# Results for crystals that contain nickel: formation energy, density and volume per atom

Here the calculated formation energy, density and volume per atom are shown for 9 crystals that contain nickel. The values come from MACE-MPA-0 calculations carried out in MACE 0.3.16. The mean atomic mass follows from the formula of each crystal, so it is known before any calculation is run.

| crystal | formation energy (eV/atom) | density (g/cm³) | volume per atom (Å³) | mean atomic mass (u) |
|---|---|---|---|---|
| CoNi4Si5 (Cmmm) | -0.308 | 6.56 | 11.0 | 43.4 |
| CoNi6PtSi8 (Pm) | -0.532 | 6.94 | 12.4 | 51.9 |
| ZrNi (Cmcm) | -0.454 | 7.39 | 16.8 | 75.0 |
| Fe7Ni (Im-3m) | 0.015 | 7.90 | 11.8 | 56.2 |
| Fe2Ni (I4/mmm) | -0.001 | 8.13 | 11.6 | 56.8 |
| MnFeNi2 (P4mm) | 0.000 | 8.36 | 11.3 | 57.0 |
| MnFeNi6 (P4/mmm) | -0.114 | 8.51 | 11.3 | 57.9 |
| NiCu (I4_1/amd) | 0.036 | 8.91 | 11.4 | 61.1 |
| InNi4Bi (P-6m2) | 0.100 | 10.36 | 14.9 | 93.1 |

The formation energy mostly follows the density, so that a higher density tends to come with a higher formation energy. One exception is MnFeNi6 compared with Fe7Ni: its density is higher, 8.51 g/cm³ against 7.90 g/cm³, but its formation energy of -0.114 eV/atom is lower than the 0.015 eV/atom of Fe7Ni.